The table lists the ionisation energy, band gap and electron affinity of 12 films that contain oxygen, calculated with LDA in Quantum ESPRESSO 7.5. Prior to these calculations, the structures were relaxed with r2SCAN.

<table>
<tr><th>crystal</th><th>crystal structure</th><th>film</th><th>ionisation energy (eV)</th><th>band gap (eV)</th><th>electron affinity (eV)</th></tr>
<tr><td>Y2O3(0001)</td><td>P-3m1</td><td>11.6 Å</td><td>6.68</td><td>4.06</td><td>2.62</td></tr>
<tr><td>KBrO3(11-20)</td><td>R3m</td><td>17.8 Å</td><td>6.69</td><td>3.89</td><td>2.79</td></tr>
<tr><td>SiO2(0001)</td><td>P3_221</td><td>9.1 Å</td><td>8.63</td><td>3.70</td><td>4.93</td></tr>
<tr><td>Al2Ge2O7(001)</td><td>C2/c</td><td>4.6 Å</td><td>6.84</td><td>3.29</td><td>3.54</td></tr>
<tr><td>MgScGaO4(11-20)</td><td>R3m</td><td>4.9 Å</td><td>5.89</td><td>2.98</td><td>2.91</td></tr>
<tr><td>MgO(10-10)</td><td>wurtzite</td><td>11.4 Å</td><td>5.74</td><td>2.89</td><td>2.85</td></tr>
<tr><td>TaAlO4(001)</td><td>P2/c</td><td>4.9 Å</td><td>7.06</td><td>2.64</td><td>4.41</td></tr>
<tr><td>Al2CO(11-20)</td><td>P-6m2</td><td>8.6 Å</td><td>5.35</td><td>2.27</td><td>3.08</td></tr>
<tr><td>GeO2(110)</td><td>I-42d</td><td>9.0 Å</td><td>8.37</td><td>2.27</td><td>6.10</td></tr>
<tr><td>SnSiO4(010)</td><td>Cmmm</td><td>12.9 Å</td><td>7.59</td><td>1.61</td><td>5.97</td></tr>
<tr><td>V2O5(100)</td><td>Pmmn</td><td>8.8 Å</td><td>7.51</td><td>1.44</td><td>6.07</td></tr>
<tr><td>Cs2O(11-20)</td><td>R-3m</td><td>12.4 Å</td><td>2.48</td><td>0.73</td><td>1.74</td></tr>
</table>

GeO2(110) has the largest electron affinity in the table, and Cs2O(11-20) has the smallest electron affinity. Where the electron affinity is larger, the ionisation energy is usually higher too. The trend does not hold for Al2CO(11-20) and Y2O3(0001). Although the electron affinity of Al2CO(11-20) is larger (3.08 eV compared with 2.62 eV), its ionisation energy is lower, at 5.35 eV against 6.68 eV. A further exception involves MgScGaO4(11-20) and KBrO3(11-20): MgScGaO4(11-20) has the larger electron affinity (2.91 eV against 2.79 eV for KBrO3(11-20)), while its ionisation energy (5.89 eV) is lower than that of KBrO3(11-20) (6.69 eV).